## Crystals of space group P6_322: elastic constant C13 and lattice parameter c

Using UPET with PET-MAD-S 1.6, the elastic constant C13 and lattice parameter c of 7 crystals of space group P6_322 were calculated, and they are listed in the following table.

\begin{tabular}{lrr}
\hline
crystal & C13 (GPa) & c (Å) \\
\hline
Cu5Mo & 91 & 8.50 \\
TaCu5 & 89 & 8.61 \\
NbCu5 & 87 & 8.62 \\
NbAl5 & 68 & 9.03 \\
Al5W & 66 & 8.85 \\
TaAl5 & 58 & 8.98 \\
Al5Mo & 55 & 8.81 \\
\hline
\end{tabular}

The elastic constant C13 and the lattice parameter c tend to move in opposite directions: a higher elastic constant C13 usually goes with a smaller lattice parameter c. The tendency does not hold for NbAl5 and Al5Mo. Although the elastic constant C13 of NbAl5 is higher (68 GPa against 55 GPa), its lattice parameter c is larger (9.03 Å against 8.81 Å). The 3 crystals that contain copper have a mean elastic constant C13 of 89 GPa, while the others have one of 62 GPa.